# Calculated mean nearest-neighbour distance, elastic constant C33, transverse speed of sound and elastic constant C13 across crystals of three elements

For 15 crystals of three elements, we calculate the mean nearest-neighbour distance, elastic constant C33, transverse speed of sound and elastic constant C13 with MACE-MPA-0, running the calculations in MACE 0.3.16, and collect the results in the table below.

| crystal | structure | mean nearest-neighbour distance (Å) | C33 (GPa) | transverse speed of sound (km/s) | C13 (GPa) |
|---|---|---|---|---|---|
| Zr4NbN5 | I4/mmm | 2.2644 | 465.8 | 3.93 | 149 |
| Nb4VSi | P4/mcc | 2.6453 | 206.3 | 2.49 | 141 |
| VMnP2 | P-3m1 | 2.3234 | 333.1 | 4.26 | 132 |
| Hf2InN | P6_3/mmc | 2.4534 | 283.8 | 2.56 | 120 |
| Al2CoRu | P4mm | 2.5326 | 344.8 | 4.05 | 115 |
| ZrTaCu | I4mm | 2.7862 | 143.7 | 1.70 | 112 |
| HfTiC2 | P4/mmm | 2.2565 | 535.7 | 4.61 | 94 |
| MnFeCo | I4mm | 2.4674 | 148.4 | 2.80 | 93 |
| Zn5CdO6 | P3m1 | 2.0163 | 196.9 | 2.43 | 88 |
| LaRhSb | P-62m | 2.9394 | 129.8 | 1.85 | 72 |
| Li8IrO6 | P6_3cm | 1.9515 | 77.7 | 2.81 | 49 |
| ZnAu2O4 | I4_1/amd | 2.0170 | 54.2 | 1.69 | 37 |
| Na6BiAs | P4/mmm | 3.1776 | 21.6 | 1.67 | 19 |
| Sn4Te3S5 | R3m | 2.7008 | 45.7 | 1.75 | 15 |
| LiInSe2 | P3m1 | 2.5574 | 46.7 | 1.67 | 13 |

Where the elastic constant C33 is higher, the elastic constant C13 tends to be higher too. With an elastic constant C33 of 535.7 GPa, HfTiC2 outranks Nb4VSi at 206.3 GPa. Its elastic constant C13, however, comes out lower: 94 GPa for HfTiC2 against 141 GPa for Nb4VSi. No crystal here has an elastic constant C13 above that of Zr4NbN5, 149 GPa, and none falls below that of LiInSe2, 13 GPa.